Collected below are 10 crystals that contain arsenic and their volume per atom and maximum atomic spin moment, each value the result of a PBE+U calculation in VASP.

```json
[
  {"crystal": "SrNi2As2O8 (R-3)", "volume per atom (Å³)": 12.64, "max. spin moment of an atom (μB)": 1.8},
  {"crystal": "Ni2SbAsO6 (Cmcm)", "volume per atom (Å³)": 13.12, "max. spin moment of an atom (μB)": 1.8},
  {"crystal": "K2CrAs2O8 (Pba2)", "volume per atom (Å³)": 16.81, "max. spin moment of an atom (μB)": 2.1},
  {"crystal": "NiPbAsO4 (P-1)", "volume per atom (Å³)": 17.60, "max. spin moment of an atom (μB)": 1.1},
  {"crystal": "FeAs2O6 (Pmna)", "volume per atom (Å³)": 17.62, "max. spin moment of an atom (μB)": 3.8},
  {"crystal": "RbFeAsO4 (Pna2_1)", "volume per atom (Å³)": 18.25, "max. spin moment of an atom (μB)": 3.7},
  {"crystal": "RbMnAsO4 (Pnma)", "volume per atom (Å³)": 20.26, "max. spin moment of an atom (μB)": 4.6},
  {"crystal": "Cs2Co2As2O7 (Cm)", "volume per atom (Å³)": 20.32, "max. spin moment of an atom (μB)": 2.9},
  {"crystal": "Eu2Zn2As3 (C2/m)", "volume per atom (Å³)": 23.91, "max. spin moment of an atom (μB)": 6.7},
  {"crystal": "Gd3In2As4 (Pnnm)", "volume per atom (Å³)": 27.16, "max. spin moment of an atom (μB)": 6.9}
]
```

Looking at maximum atomic spin moment alone, Gd3In2As4 leads with 6.9 μB, and NiPbAsO4 trails with 1.1 μB. As a rule, maximum atomic spin moment and volume per atom rise together in this table. The tendency has exceptions, among them FeAs2O6 and Cs2Co2As2O7. Although the maximum atomic spin moment of FeAs2O6 is larger, at 3.8 μB against 2.9 μB, its volume per atom is smaller: 17.62 Å³ against 20.32 Å³. On average, the maximum atomic spin moment comes to 1.6 μB for the 3 crystals that contain nickel, and to 4.4 μB for the rest. A word of caution: calculations like these do not show that each crystal can be made, and some have never existed outside of paper.